For 17 films that contain cobalt, the density of states near the Fermi level and net spin moment per atom shown below come from calculations with LDA, run in VASP 6.6.1. These values rest on structures that had already been relaxed with a different method, PBEsol.

```
crystal,crystal structure,film,DOS within 0.2 eV of the Fermi level (states/eV per atom),net moment per atom (μB)
CoRuSiGe(100),P2_1,4.6 Å,1.08,0.00
AlCoCu(110),half-Heusler,9.7 Å,0.82,0.04
Al2CoAg(110),P4/mmm,4.0 Å,0.72,0.04
AlCo(001),C2/m,15.5 Å,0.92,0.12
Co2C(100),Pnnm,10.8 Å,1.01,0.18
Al2Co(11-20),CdI2 type,6.9 Å,0.91,0.22
Ti2Co3Pt3(111),–,"8 Å, Pt at the surface",1.09,0.33
AlCoPt(100),I4mm,6.9 Å,0.92,0.39
AlCoNiRu(110),F-43m,8.1 Å,1.42,0.44
CoCu2(001),I4/mmm,22.0 Å,0.92,0.50
Co2B(101),I4/mcm,7.9 Å,1.26,0.59
CoPt3(111),–,"11 Å, Co at the surface",1.53,0.67
CoRh(10-11),R-3m,9.0 Å,1.54,0.87
CoPd(10-10),–,"9 Å, Co at the surface",1.68,1.09
CoPt(11-20),WC type,5.4 Å,1.58,1.13
CoNi(11-20),WC type,7.4 Å,1.48,1.21
Fe4Co(001),I4/mmm,7.0 Å,1.27,2.47
```

As a rule, density of states near the Fermi level and net spin moment per atom rise together in this table. Not every pair fits. With a density of states near the Fermi level of 1.08 states/eV per atom, CoRuSiGe(100) is ahead of Al2Co(11-20) at 0.91 states/eV per atom, but its net spin moment per atom of 0.00 μB is smaller than the 0.22 μB of Al2Co(11-20). Also at odds with the tendency are CoRh(10-11) and Fe4Co(001). Of the two, CoRh(10-11) has the higher density of states near the Fermi level, at 1.54 states/eV per atom against 1.27 states/eV per atom for Fe4Co(001), and yet its net spin moment per atom of 0.87 μB is smaller than the 2.47 μB of Fe4Co(001). Among the 6 crystals that contain aluminium, the mean net spin moment per atom is 0.21 μB. For all the others it is 0.82 μB. Looking at net spin moment per atom alone, Fe4Co(001) leads with 2.47 μB, and CoRuSiGe(100) trails with 0.00 μB. Take Co2B(101) and Fe4Co(001). Their densities of states near the Fermi level almost coincide at 1.26 states/eV per atom and 1.27 states/eV per atom, but their net spin moments per atom, 0.59 μB and 2.47 μB, are clearly apart.